## Maximum shift of a host atom, outward shift of the neighbours and defect formation energy of antimony vacancies

For 7 antimony vacancies, we compute the maximum shift of a host atom, outward shift of the neighbours and defect formation energy with PET-OMat-S, using UPET, and collect the results in the table below.

```
crystal   crystal structure                                                                  defect  max. shift of a host atom (Å)  mean outward shift of neighbours (Å)  defect formation energy (eV)
Ga2SbAs                 R3m                              Sb vacancy (site 1 of 2), cell of 31 atoms                            0.5                                -0.267                          2.26
InSb                   Cmcm                             Sb vacancy (next to 6 In), cell of 23 atoms                            1.1                                -0.060                          0.58
RuSb2                  Pnnm                                            Sb vacancy, cell of 23 atoms                            0.3                                 0.063                          3.03
BaCd2Sb2              P-3m1                                            Sb vacancy, cell of 29 atoms                            0.7                                -0.207                          1.65
Li3SbTe4              P-43m                                            Sb vacancy, cell of 31 atoms                            2.3                                -0.668                          0.69
Li6BiSb                R-3m  Sb vacancy, −0.5% biaxial strain in the (0001) plane, cell of 31 atoms                            0.2                                -0.072                          3.20
NiSb2                  Pnnm                                            Sb vacancy, cell of 23 atoms                            0.2                                 0.126                          1.45
```

Crystals with a larger maximum shift of a host atom tend to have a lower defect formation energy. Compared with the Sb vacancy in NiSb2, the Sb vacancy in Ga2SbAs goes against the trend. It has a larger maximum shift of a host atom, 0.5 Å instead of 0.2 Å, and still its defect formation energy of 2.26 eV is higher than the 1.45 eV of the Sb vacancy in NiSb2. The highest defect formation energy we find is that of the Sb vacancy in Li6BiSb, 3.20 eV, and the lowest defect formation energy is that of the Sb vacancy in InSb, 0.58 eV. I treat the defects as neutral and give their energies for atoms exchanged with the pure elements.